LAMMPS was used with EAM for all entries. The table holds maximum zone-centre phonon frequency without LO shift, bulk modulus, Poisson's ratio and Debye temperature. It covers 17 crystals that contain nickel.

| crystal | structure | max. phonon at Γ, no LO shift (cm⁻¹) | bulk modulus (GPa) | Poisson's ratio | elastic Debye temperature (K) |
|---|---|---|---|---|---|
| Ni6Pt | R-3m | 310.2 | 179 | 0.32 | 372.70 |
| Ni3Cu4 | I4/mmm | 266.5 | 155 | 0.33 | 389.37 |
| Fe4CoNi5 | P4/mmm | 305.3 | 147 | 0.33 | 389.32 |
| Fe2Co3Ni3 | P-4m2 | 310.4 | 160 | 0.33 | 394.93 |
| Fe3Co2Ni6Pd | Pm | 299.4 | 154 | 0.33 | 373.71 |
| Fe5CoNi4 | C2/m | 296.8 | 139 | 0.34 | 362.39 |
| Fe3Ni4Pt | Pmmm | 304.1 | 164 | 0.34 | 340.30 |
| CoNi2Pd2 | R3m | 272.6 | 157 | 0.35 | 327.89 |
| TaCo3Ni3Mo | Pm | 303.4 | 134 | 0.35 | 297.79 |
| NiCu2Pt | R-3m | 283.5 | 153 | 0.35 | 287.17 |
| Fe7CoNi5Pt | P4mm | 297.0 | 143 | 0.35 | 325.11 |
| Co2NiPd | Pmmm | 282.9 | 166 | 0.35 | 343.45 |
| Ni2PdPt | P4/mmm | 252.5 | 184 | 0.36 | 289.84 |
| Ni3CuAg2 | P3m1 | 278.9 | 117 | 0.37 | 264.04 |
| CoNiPt | P2/m | 279.2 | 200 | 0.38 | 283.25 |
| NiPt | P4/mmm | 245.2 | 215 | 0.38 | 266.96 |
| Fe7Ni3Pt4 | Pm | 271.5 | 171 | 0.39 | 262.38 |

There is an inverse trend here. Where the Poisson's ratio is higher, the maximum zone-centre phonon frequency without LO shift is mostly lower. An exception is TaCo3Ni3Mo compared with Ni3Cu4. Its Poisson's ratio is higher: 0.35 versus 0.33. Its maximum zone-centre phonon frequency without LO shift is higher: 303.4 cm⁻¹ versus 266.5 cm⁻¹. A calculated result says nothing about synthesis. Some of these crystals have only been predicted.